Comparison of point defects in crystals that contain copper by calculated distance to the site's neighbours and change in volume per atom

The table collects the calculated distance to the site's neighbours and change in volume per atom of 13 point defects in crystals that contain copper, obtained with PBEsol as implemented in the unnamed code.

```
crystal,crystal structure,defect,mean distance to neighbours (Å),change in volume (%)
Hf2Cu,I4/mmm,"5.56% Zr, −0.8% biaxial strain in the (001) plane",2.997,0.1
Sr2ZnCu2S2O2,I4/mmm,10% Cl,2.983,4.4
CuAu2Sn3,R-3c,25% In,2.914,4.6
GaCuTe2,I-42d,10% Ag,2.706,1.1
GaCuHg2Se4,I-4,"Sn-doped, cell of 40 atoms",2.649,1.8
TaCu3Se4,P-43m,"Sb-doped, cell of 32 atoms",2.602,0.7
MgCu2GeTe4,I-42m,25% As,2.420,-6.1
GaCuSe2,I-42d,"Mo-doped, cell of 32 atoms",2.402,2.1
Cu2S,P4_32_12,25% P,2.268,0.2
Cu2PS4,I-42m,"Se-doped, cell of 56 atoms",2.258,0.7
LaCu7O12,Im-3,"Cd-doped, cell of 40 atoms",2.153,3.1
Nb2Cu3O8,P-1,"N-doped, cell of 26 atoms",1.976,-0.3
CuCSN,R3m,"Se-doped, cell of 32 atoms",1.815,1.8
```

The distance to the site's neighbours and the change in volume per atom do not appear to be related in any systematic way here. A similar distance to the site's neighbours does not imply a similar change in volume per atom, as shown by Hf2Cu with 5.56% Zr (2.997 Å, 0.1 %) and Sr2ZnCu2S2O2 with 10% Cl (2.983 Å, 4.4 %). The largest distance to the site's neighbours in the table is found for Hf2Cu with 5.56% Zr (2.997 Å), and the smallest distance to the site's neighbours for Se-doped CuCSN (1.815 Å).